Calculated effective electron mass and volume per atom for crystals that contain copper

Each of the 18 crystals that contain copper in the table was calculated with r2SCAN in VASP 6.6.1, and the table gives the resulting effective electron mass and volume per atom.

| crystal | electron mass (mₑ) | volume per atom (Å³) |
|---|---|---|
| CdCu2I4 (I-42m) | 0.264 | 33.3 |
| K2Cu2TeSe (P4mm) | 0.168 | 25.0 |
| Al4Cu4Te3SeS4 (P1) | 0.217 | 21.9 |
| Cu3AgSb4S8 (Pm) | 0.382 | 21.6 |
| CuInS2 (P-4m2) | 0.081 | 21.2 |
| CdCu2GeS4 (P1) | 0.137 | 19.8 |
| Cu2S (Pn-3m) | 0.233 | 19.7 |
| ZnCuAgSiS4 (I-4) | 0.230 | 19.3 |
| Cu2SiSeS2 (Imm2) | 0.330 | 18.5 |
| LaCuO2 (R-3m) | 0.753 | 18.1 |
| Cu4SiGeS6 (P1) | 0.228 | 17.8 |
| LaYCu2O4 (P2/m) | 0.670 | 16.7 |
| LuCuO2 (R-3m) | 0.667 | 14.6 |
| ScInCu2O4 (C2/m) | 0.529 | 13.3 |
| GaInCu2O4 (P-3m1) | 0.471 | 12.3 |
| YGa3Cu4O8 (C2/m) | 0.490 | 12.1 |
| KNb2CuO6 (R32) | 0.503 | 11.9 |
| VCu3O4 (I-42m) | 0.593 | 11.5 |

Of all the entries, CdCu2I4 reaches the largest volume per atom and VCu3O4 the smallest, with 33.3 Å³ and 11.5 Å³ respectively. In most pairs of crystals, the one with the larger effective electron mass has the smaller volume per atom. The comparison of LaCuO2 with YGa3Cu4O8 runs against the tendency: the effective electron mass of LaCuO2 is larger (0.753 mₑ against 0.490 mₑ), whereas its volume per atom is larger (18.1 Å³ against 12.1 Å³).

Not every crystal in this set has necessarily been made, and some exist only on paper. Calculations of this kind cannot settle whether they can be.